**Fluorine-doped crystals and their calculated density of states near the Fermi level and substitution energy**

The following table presents calculated values of the density of states near the Fermi level and substitution energy for 12 fluorine-doped crystals. The calculations were performed in VASP with r2SCAN.

| crystal | crystal structure | defect | DOS within 0.4 eV of the Fermi level (states/eV per atom) | substitution energy (eV) |
|---|---|---|---|---|
| Ti2O | CdI2 type | F-doped, cell of 27 atoms | 0.406 | 2.13 |
| CoPtO2 | R-3m | F-doped, cell of 28 atoms | 0.350 | 1.09 |
| La5Sn3O | I4/mcm | F-doped, cell of 36 atoms | 0.782 | 0.62 |
| ZrN | rock salt | F-doped, cell of 32 atoms | 0.317 | 0.28 |
| IrO2 | Pa-3 | F-doped, cell of 24 atoms | 0.600 | -0.09 |
| Nb4O5 | P4_2/nmc | F-doped, cell of 36 atoms | 0.255 | -0.15 |
| Ti2CN | R-3m | F-doped, cell of 28 atoms | 0.319 | -0.84 |
| Nb4WCN4 | P3m1 | F-doped, cell of 40 atoms | 0.195 | -1.11 |
| SrCu2O3 | Cmmm | F-doped, cell of 36 atoms | 0.306 | -1.12 |
| TiTaCN | R3m | F-doped, cell of 28 atoms | 0.355 | -1.22 |
| CaCuO2 | P4/mmm | F-doped, cell of 32 atoms | 0.160 | -1.39 |
| SrCuO2 | P4/mmm | F-doped, cell of 32 atoms | 0.165 | -1.73 |

Of the crystals in the table, F-doped La5Sn3O has the highest density of states near the Fermi level (0.782 states/eV per atom) and F-doped CaCuO2 the lowest (0.160 states/eV per atom). As a general tendency, rather than a rule, the crystals with a higher substitution energy are also those with a higher density of states near the Fermi level. The tendency does not hold for F-doped Nb4O5 and F-doped TiTaCN. The substitution energy is -0.15 eV for F-doped Nb4O5 and -1.22 eV for F-doped TiTaCN, but the density of states near the Fermi level of F-doped Nb4O5, 0.255 states/eV per atom, is lower than the 0.355 states/eV per atom of F-doped TiTaCN. The 3 crystals that contain copper have a mean density of states near the Fermi level of 0.210 states/eV per atom, against 0.398 states/eV per atom for the remaining crystals.

The defect energies refer to neutral defects, with atoms exchanged with the pure elements.